The data set covers 14 films with (11-20) faces. For each of them the electron affinity and band gap were calculated in the unnamed plane-wave code with r2SCAN, and the results are listed in the table. The geometries come from an earlier relaxation with PBE and were kept as they were for the present calculations.

| crystal | crystal structure | film | electron affinity (eV) | band gap (eV) |
|---|---|---|---|---|
| GaAlSb2(11-20) | R3m | 6.6 Å | 4.70 | 0.274 |
| HgSnCO(11-20) | R3m | 7.2 Å | 4.65 | 0.848 |
| Cd3TeS2(11-20) | P-3m1 | 8.0 Å | 4.59 | 0.674 |
| SiSnC2(11-20) | P6_3mc | 8.4 Å | 4.30 | 0.540 |
| GaInAs2(11-20) | R3m | 10.6 Å | 4.13 | 1.010 |
| GaInBAs3(11-20) | P3m1 | 7.9 Å | 4.12 | 0.883 |
| Si3Ge2Sn2C3(11-20) | R3m | 3.6 Å | 4.08 | 0.912 |
| Ga5AsP4(11-20) | R3m | 7.9 Å | 4.04 | 1.495 |
| ZnCdTeSe(11-20) | R3m | 10.9 Å | 4.00 | 1.724 |
| CdSnTe3(11-20) | R3m | 4.4 Å | 3.94 | 1.317 |
| LiNbO3(11-20) | R3c | 5.2 Å | 3.34 | 3.745 |
| Ge3Sn(11-20) | R3m | 4.2 Å, H-capped | 3.29 | 1.824 |
| RbLuSO(11-20) | R3m | 3.7 Å | 1.69 | 3.342 |
| LaAgO2(11-20) | P6_3/mmc | 5.8 Å | 1.60 | 2.442 |

Of all entries, GaAlSb2(11-20) has the largest electron affinity, at 4.70 eV, while LaAgO2(11-20) has the smallest electron affinity, at 1.60 eV. As a rule, though not without exceptions, the crystals whose band gap is larger are those whose electron affinity is smaller. Set against SiSnC2(11-20), HgSnCO(11-20) breaks the pattern: with 0.848 eV its band gap is larger than the 0.540 eV of SiSnC2(11-20), but with 4.65 eV its electron affinity is larger than the 4.30 eV of SiSnC2(11-20). The crystals LiNbO3(11-20) and LaAgO2(11-20) likewise depart from the tendency. Although LiNbO3(11-20) has the larger band gap of the two, 3.745 eV against 2.442 eV for LaAgO2(11-20), it shows the larger electron affinity, 3.34 eV against 1.60 eV. Splitting the table into the 4 crystals that contain oxygen and all others gives mean electron affinities of 2.82 eV and 4.12 eV, respectively.